The table below lists the Fermi velocity and density of states near the Fermi level of 8 crystals that contain carbon, as calculated with vdW-DF-cx in SIESTA. All structures had first been relaxed with r2SCAN, and the calculations were then done on them. The mean atomic mass is not a result of the calculations. It follows directly from the chemical formula.

```
crystal  structure  mean Fermi velocity (×10⁵ m/s)  DOS within 0.2 eV of the Fermi level (states/eV per atom)  mean atomic mass (u)
V2SiC         R-3m                             2.8                                                       0.99                    35
ZrNbSiC        R3m                             3.2                                                       0.71                    56
HfNbSiC        R3m                             3.3                                                       0.72                    78
Mo2SiC        R-3m                             3.9                                                       0.76                    58
TiNbSiC        R3m                             4.1                                                       0.61                    45
Nb2SiC        R-3m                             4.4                                                       0.64                    56
Ta2SiC        R-3m                             5.2                                                       0.65                   100
NbAlSiC        R3m                             5.8                                                       0.28                    40
```

- There is a tendency for Fermi velocity and density of states near the Fermi level to run in opposite directions: a higher Fermi velocity generally comes with a lower density of states near the Fermi level.
- The tendency has exceptions. One is Mo2SiC, which has a higher Fermi velocity than ZrNbSiC (3.9 ×10⁵ m/s against 3.2 ×10⁵ m/s) but a density of states near the Fermi level of 0.76 states/eV per atom, higher than the 0.71 states/eV per atom of ZrNbSiC.
- Ta2SiC and TiNbSiC also run against the tendency. Although the Fermi velocity of Ta2SiC is higher (5.2 ×10⁵ m/s, compared with 4.1 ×10⁵ m/s for TiNbSiC), its density of states near the Fermi level is higher, at 0.65 states/eV per atom as opposed to 0.61 states/eV per atom.
- Looking down the column for density of states near the Fermi level, we find the highest value for V2SiC (0.99 states/eV per atom) and the lowest for NbAlSiC (0.28 states/eV per atom).